Below are volume per atom and Debye temperature of 16 crystals of three elements, calculated with r2SCAN using VASP.

```
crystal   structure  volume per atom (Å³)  elastic Debye temperature (K)
In4SbAs3      P-43m                30.169                            230
Rb2PbCl6      Fm-3m                30.113                            151
Hg6TeS5        P31m                27.601                            152
In2AsP        P-4m2                27.080                            276
GaInAs2       P-4m2                25.536                            292
ThLaAg4      P6/mmm                23.702                            185
ZrPtSi         Pnma                16.359                            417
Zr2PC        P4/mmm                15.886                            589
CuPd2Sn      P4/mmm                15.410                            292
NbAl6Mo        Cmmm                15.273                            613
Ga4SbN3      P6_3mc                14.998                            394
Al6AsN5        P31m                11.885                            786
AlGaCo2     Heusler                11.344                            548
TiCr3N4       Pm-3m                 9.209                            904
Si3SnO8        Pmmm                 8.912                            911
B4PN3         P-43m                 7.338                           1540
```

As a rule, the entries with a larger volume per atom are those with a lower Debye temperature. Compare Zr2PC with Ga4SbN3. Zr2PC has the larger volume per atom, 15.886 Å³ against 14.998 Å³, and still its Debye temperature of 589 K is higher than the 394 K of Ga4SbN3. Averaged over the 4 crystals that contain nitrogen, the Debye temperature is 906 K. The remaining crystals average 388 K.